## Crystals that contain tin: calculated minimum optical phonon frequency, maximum zone-centre phonon frequency without LO shift and formation energy

For 18 crystals that contain tin, the minimum optical phonon frequency, maximum zone-centre phonon frequency without LO shift and formation energy were calculated with PBE using the unnamed code, and the results are collected in the table below. The mean atomic mass is derived from the formula alone and is included for reference.

```
crystal	structure	min. optical phonon at Γ (cm⁻¹)	max. phonon at Γ, no LO shift (cm⁻¹)	formation energy (eV/atom)	mean atomic mass (u)
NiSnC	half-Heusler	-177	237	1.23	63.14
Si5Sn2C	Cm	45	546	0.38	48.73
Sn3N4	P31c	65	728	0.36	58.88
HfGe2Sn	R3m	21	210	0.25	110.61
Sn3P4	P6_3/m	-146	357	0.24	68.58
Ge3Sn3N8	P-6	-74	819	0.22	49.01
Sn3Sb4	P6_3/m	-44	165	0.18	120.45
SiSn	Cm	29	402	0.18	73.40
Ge5Sn7	P3m1	26	244	0.08	99.51
GaSn	NiAs type	83	138	0.07	94.22
CuSn	NiAs type	105	219	-0.02	91.13
AuSn	NiAs type	48	145	-0.18	157.84
SnPb4Te2S3	I4mm	-58	203	-0.43	129.89
SrZnSn2O6	P4/mmm	-208	804	-1.48	48.64
SiGe2SnO8	Pmmm	95	854	-1.72	35.00
TlAuSnF6	P3m1	-89	525	-1.80	70.45
Ba2SrSn3O9	P4/mmm	45	721	-2.16	57.49
HfSnO4	I4_1md	72	746	-2.50	60.20
```

In terms of formation energy, the extremes are NiSnC (1.23 eV/atom) and HfSnO4 (-2.50 eV/atom). Sorting by minimum optical phonon frequency does not bring the formation energy into any recognisable order. The mean formation energy is -1.97 eV/atom among the 4 crystals that contain oxygen and 0.05 eV/atom among the rest.

A negative value in the table denotes an imaginary frequency, which indicates that the structure is not stable in this form.